**Worked example: maximum gap near the Fermi level, substitution energy and distance to the site's neighbours of point defects in crystals that contain oxygen**

The maximum gap near the Fermi level, substitution energy and distance to the site's neighbours of 10 point defects in crystals that contain oxygen were calculated with LDA. The program was VASP 6.6.1. The results are in the table.

| crystal | crystal structure | defect | max. gap near the Fermi level (eV) | substitution energy (eV) | mean distance to neighbours (Å) |
|---|---|---|---|---|---|
| KLaTi2O6 | P4/mmm | Ba-doped, cell of 40 atoms | 2.0 | -1.8 | 2.80 |
| CaHf2O5 | Cmcm | N-doped, cell of 32 atoms | 3.9 | 6.0 | 2.24 |
| BaSnO3 | cubic perovskite | F-doped, cell of 40 atoms | 0.8 | -0.2 | 2.16 |
| ScInCu2O4 | P-3m1 | Sn-doped, cell of 32 atoms | 0.7 | 6.3 | 2.15 |
| ScIn3O6 | R3 | Zn-doped, cell of 40 atoms | 2.2 | 2.6 | 2.11 |
| SiGeO4 | Cmmm | In-doped, cell of 24 atoms | 3.1 | 3.5 | 2.04 |
| MgO | P4_2/mnm | Ga-doped, cell of 32 atoms | 3.2 | 3.0 | 1.89 |
| MgZn2CdO4 | Pm | Ga-doped, cell of 32 atoms | 0.8 | -1.8 | 1.87 |
| SiO2 | I-42d | Ga-doped, +1% biaxial strain in the (001) plane, cell of 24 atoms | 5.3 | 6.1 | 1.79 |
| Mg2ZnO3 | P3m1 | Al-doped, cell of 36 atoms | 1.7 | -2.4 | 1.79 |

Ga-doped MgO and Ga-doped MgZn2CdO4 are almost alike in distance to the site's neighbours, with 1.89 Å and 1.87 Å. In maximum gap near the Fermi level they are clearly apart, with 3.2 eV and 0.8 eV. The distance to the site's neighbours and the maximum gap near the Fermi level show no clear relation in this table. On average, the distance to the site's neighbours is 1.85 Å for the crystals that contain magnesium, of which there are 3. It is 2.18 Å for the rest. Each defect is neutral. Its energy assumes that atoms are exchanged with the pure elements.